Below are 7 point defects in crystals that contain arsenic with their outward shift of the neighbours and maximum shift of a host atom. Each value was calculated in MACE with MACE-MPA-0.

\begin{tabular}{lrrrr}
\hline
crystal & crystal structure & defect & mean outward shift of neighbours (Å) & max. shift of a host atom (Å) \\
\hline
Ga6AsP5 & P3m1 & As-on-P antisite (site 2 of 5), cell of 36 atoms & 0.07 & 0.071 \\
Ba3AlAs3 & Cmce & As vacancy (next to 2 Al), cell of 27 atoms & -0.35 & 0.383 \\
Al4AsP3 & Pm & As vacancy (site 1 of 2), cell of 31 atoms & -0.37 & 0.420 \\
Al5GaSb4As2 & C2 & As-on-Al antisite (site 2 of 5), cell of 36 atoms & 0.08 & 0.090 \\
AlAs & Imm2 & As-on-Al antisite, −1.6\% biaxial strain in the (110) plane, cell of 32 atoms & 0.06 & 0.083 \\
AlIn2As3 & I-4m2 & In vacancy, cell of 29 atoms & -0.34 & 0.390 \\
Al2AsP & P3m1 & Al vacancy (next to 1 As and 3 P), cell of 35 atoms & -0.13 & 0.316 \\
\hline
\end{tabular}

The table shows a trend. Where the outward shift of the neighbours is larger, the maximum shift of a host atom is mostly smaller. The As-on-Al antisite in Al5GaSb4As2 is an exception. Its outward shift of the neighbours is larger than that of the As-on-P antisite in Ga6AsP5 (0.08 Å against 0.07 Å). Yet its maximum shift of a host atom is larger: 0.090 Å against 0.071 Å. Among these crystals, the maximum shift of a host atom of the As vacancy in Al4AsP3 is largest, at 0.420 Å. The maximum shift of a host atom of the As-on-P antisite in Ga6AsP5 is smallest, at 0.071 Å.